Table: formation energy, elastic constant C11 and minimum optical phonon frequency, crystals that contain tin

Table of formation energy, elastic constant C11 and minimum optical phonon frequency, calculated with r2SCAN+rVV10 in VASP, covering 6 crystals that contain tin.

```
crystal,formation energy (eV/atom),C11 (GPa),min. optical phonon at Γ (cm⁻¹)
HfSnS4 (P-3m1),-1.23,147.1,24.4
Hg2Sn (antifluorite),0.12,48.2,61.9
SnO (P4/nmm),-1.45,109.1,117.3
WSnSe2S2 (P3m1),-0.40,150.6,24.1
SiGeSn2 (P-4m2),0.10,121.1,60.9
SnSe2 (CdI2 type),-0.44,112.3,123.3
```

Range of elastic constant C11: from 48.2 GPa for Hg2Sn up to 150.6 GPa for WSnSe2S2. There is a general tendency here for a higher minimum optical phonon frequency to go with a lower elastic constant C11. SnSe2 goes against this: its minimum optical phonon frequency is higher than that of Hg2Sn (123.3 cm⁻¹ against 61.9 cm⁻¹), yet its elastic constant C11 of 112.3 GPa is higher than the 48.2 GPa of Hg2Sn. Hg2Sn and SiGeSn2 have nearly the same minimum optical phonon frequency (61.9 cm⁻¹ and 60.9 cm⁻¹) but clearly different elastic constants C11 (48.2 GPa and 121.1 GPa).